Table of band gap, electron affinity and ionisation energy for films with (11-20) faces

In the following table, 13 films with (11-20) faces are compared by their band gap, electron affinity and ionisation energy, as calculated with PBEsol in SIESTA. The geometries come from an earlier relaxation with PBE.

```
crystal            crystal structure              film  band gap (eV)  electron affinity (eV)  ionisation energy (eV)
CsMgCl3(11-20)              P6_3/mmc             7.5 Å            5.2                    1.40                     6.6
CaZn2Sb2(11-20)                P-3m1             6.7 Å            0.8                    3.18                     4.0
ZnSiN2(11-20)                   P3m1             4.6 Å            1.2                    4.47                     5.7
MgZrO3(11-20)                    R3c             8.0 Å            3.7                    2.72                     6.4
Ga2In3AsP4(11-20)                R3m             8.2 Å            1.3                    3.81                     5.1
Ge(11-20)                        R-3  12.5 Å, H-capped            0.3                    4.02                     4.3
GaAlN2(11-20)                   P3m1             9.5 Å            2.3                    3.55                     5.8
Si5C(11-20)                     P3m1             3.6 Å            0.6                    4.34                     4.9
LiBC(11-20)                 P6_3/mmc             4.1 Å            0.2                    3.53                     3.7
Si6GeC(11-20)                   P3m1             9.2 Å            0.4                    4.46                     4.8
CdHgAsI(11-20)                   R3m             4.6 Å            2.2                    3.31                     5.5
GaInSbAs(11-20)                 P3m1             6.6 Å            0.8                    4.22                     5.0
BaMnO3(11-20)               P6_3/mmc             5.8 Å            0.3                    3.53                     3.8
```

Crystals with a higher ionisation energy generally have a larger band gap as well. The tendency does not hold for Si6GeC(11-20) and CaZn2Sb2(11-20): Si6GeC(11-20) has the higher ionisation energy of the two, 4.8 eV against 4.0 eV, but its band gap, 0.4 eV, is smaller than that of CaZn2Sb2(11-20), 0.8 eV. The highest ionisation energy belongs to CsMgCl3(11-20) (6.6 eV), the lowest to LiBC(11-20) (3.7 eV).